**Maximum shift of a host atom and outward shift of the neighbours of point defects in crystals that contain gold**

This table holds calculated maximum shift of a host atom and outward shift of the neighbours for 10 point defects in crystals that contain gold. The calculations used r2SCAN and were run in the unnamed code.

| crystal | crystal structure | defect | max. shift of a host atom (Å) | mean outward shift of neighbours (Å) |
|---|---|---|---|---|
| Au2SnS3 | Cc | S-on-Au antisite (site 1 of 2), cell of 36 atoms | 1.65 | -0.62 |
| Ni4CuAuSn2 | R-3m | Ni-on-Sn antisite, cell of 32 atoms | 0.27 | -0.07 |
| Ga2InAu2 | P6_3/mmc | Au vacancy, cell of 29 atoms | 0.32 | -0.17 |
| AuSnAs | C2 | Sn vacancy, cell of 35 atoms | 1.35 | -0.44 |
| RbIn2Au4 | I4/mcm | Au-on-In antisite, cell of 28 atoms | 0.07 | 0.00 |
| Sr2Au2AsP | P-6m2 | Au vacancy (next to 3 As), cell of 23 atoms | 0.10 | -0.10 |
| Cu8Ag3AuSn4 | Cm | Au-on-Ag antisite (next to 2 Ag, 1 Au, 5 Cu and 4 Sn), cell of 32 atoms | 0.12 | 0.01 |
| Ba3Zn2Au2P4 | P-3m1 | P-on-Au antisite, cell of 33 atoms | 0.10 | 0.09 |
| LaCuAuGe2 | I-4m2 | Cu vacancy, cell of 24 atoms | 0.04 | 0.03 |
| SrAu5 | P6/mmm | Au vacancy (8-fold site), cell of 53 atoms | 0.09 | -0.08 |

Of all crystals listed, the S-on-Au antisite in Au2SnS3 has the largest maximum shift of a host atom (1.65 Å) and the Cu vacancy in LaCuAuGe2 the smallest (0.04 Å). Where the outward shift of the neighbours is larger, the maximum shift of a host atom is mostly smaller. An exception: the Au-on-Ag antisite in Cu8Ag3AuSn4 has a larger outward shift of the neighbours than the Au vacancy in SrAu5 (0.01 Å against -0.08 Å), yet its maximum shift of a host atom of 0.12 Å is larger than the 0.09 Å of the Au vacancy in SrAu5. The same happens for the P-on-Au antisite in Ba3Zn2Au2P4 and the Au-on-In antisite in RbIn2Au4. Of the two, the P-on-Au antisite in Ba3Zn2Au2P4 has the larger outward shift of the neighbours (0.09 Å vs. 0.00 Å). Its maximum shift of a host atom is still larger (0.10 Å vs. 0.07 Å). Averaged over the 4 crystals that contain tin, the maximum shift of a host atom is 0.85 Å. Over the remaining crystals it is 0.12 Å.